## Crystals that contain sulfur: calculated band gaps

The band gaps given below for 11 crystals that contain sulfur were obtained from PBEsol+D3(BJ) calculations performed with GPAW. Prior to these calculations, the geometries were optimised with r2SCAN. Unlike the other columns, the mean atomic mass is obtained from the formula alone and not from the calculations.

```
crystal    structure  band gap (eV)  mean atomic mass (u)
InSnPS6           R3            0.6                    51
Cd4SeS3         C2/m            0.0                    78
K5CuS3         P-62m            0.6                    39
CdSbS2Br        C2/m            1.4                    76
GaCuHg2S4        I-4            0.0                    83
MgZn4S5          I-4            2.2                    45
HgS         wurtzite            0.0                   116
ZnS         wurtzite            2.1                    49
SnSbPS6           R3            0.2                    52
Hg4Te2SeS      P-42m            0.0                   146
CdS         wurtzite            1.0                    72
```

In the series ZnS 2.1 eV, CdS 1.0 eV, HgS 0.0 eV, only one element is replaced by the next heavier member of its group, and the band gap diminishes with every substitution. The band gap and the mean atomic mass are inversely correlated in this set: a larger band gap is mostly accompanied by a lower mean atomic mass. A comparison of CdSbS2Br and InSnPS6 runs against this tendency. CdSbS2Br has the larger band gap of the two (1.4 eV against 0.6 eV), while its mean atomic mass (76 u) is higher than that of InSnPS6 (51 u). The mean band gap is 0.0 eV for the 3 crystals that contain mercury and 1.0 eV for those that do not.